Results for crystals that contain gallium: band gap and effective electron mass

We calculated the band gap and effective electron mass of 9 crystals that contain gallium with PBE, using SIESTA, and collected the results in this table. The crystal structures were relaxed with PBEsol before these calculations. Unlike the other columns, the mean atomic mass is simply worked out from each formula.

| crystal | structure | mean atomic mass (u) | band gap (eV) | electron mass (mₑ) |
|---|---|---|---|---|
| AlGaIn6N8 | Cm | 56.11 | 0.55 | 0.13 |
| MgGa2O4 | spinel | 32.54 | 3.34 | 0.29 |
| Ga4SbAs2P | Pmm2 | 72.68 | 0.33 | 0.04 |
| LuGa2InO6 | P-3m1 | 52.52 | 1.75 | 0.27 |
| AlGa2BN4 | P-42m | 29.16 | 3.02 | 0.29 |
| YSc2Ga3N6 | Cm | 39.34 | 0.98 | 0.44 |
| GaBO3 | R-3c | 25.71 | 4.13 | 0.57 |
| YSc2GaN4 | Imm2 | 38.07 | 0.34 | 0.24 |
| Sc4GaInN6 | C2/m | 37.37 | 1.01 | 0.42 |

- Among these, GaBO3 has the largest band gap (4.13 eV) and Ga4SbAs2P has the smallest band gap (0.33 eV).
- Crystals with a higher mean atomic mass tend to have a smaller band gap.
- Not every pair fits. The mean atomic mass of LuGa2InO6 is higher than that of YSc2GaN4 (52.52 u against 38.07 u), and still the band gap of LuGa2InO6 is larger (1.75 eV against 0.34 eV).
- For the 3 crystals that contain oxygen, the mean band gap comes to 3.07 eV. The remaining crystals average 1.04 eV.